## A table of minimum direct gaps for crystals that contain oxygen

This table gives calculated values of minimum direct gaps for 9 crystals that contain oxygen. The calculations were done with LDA in GPAW. Before these calculations, the crystal structures were relaxed with a different method, PBEsol. Bear in mind that the mean atomic mass needs no calculation of this kind, since it comes straight from the formula.

```
crystal    structure  mean atomic mass (u)  minimum direct gap (eV)
CaMgC2O6         R-3                  18.4                    5.390
BaZr2PbO6     P4/mmm                  62.3                    3.398
MgZnGe2O6         R3                  33.1                    3.055
Al3GaO6           Pm                  24.7                    2.846
KLaTi2O6       I-42m                  37.0                    1.946
BaTiO3      P6_3/mmc                  46.6                    1.590
KCuO2           Cmcm                  33.7                    1.090
KNaTa2O6        Amm2                  52.0                    2.271
NaAgH2O2        Pma2                  27.5                    1.340
```

For these crystals, the mean atomic mass and the minimum direct gap do not appear to be related in any clear way. MgZnGe2O6 and KCuO2 have nearly the same mean atomic mass (33.1 u and 33.7 u), but their minimum direct gap differs clearly: 3.055 eV against 1.090 eV.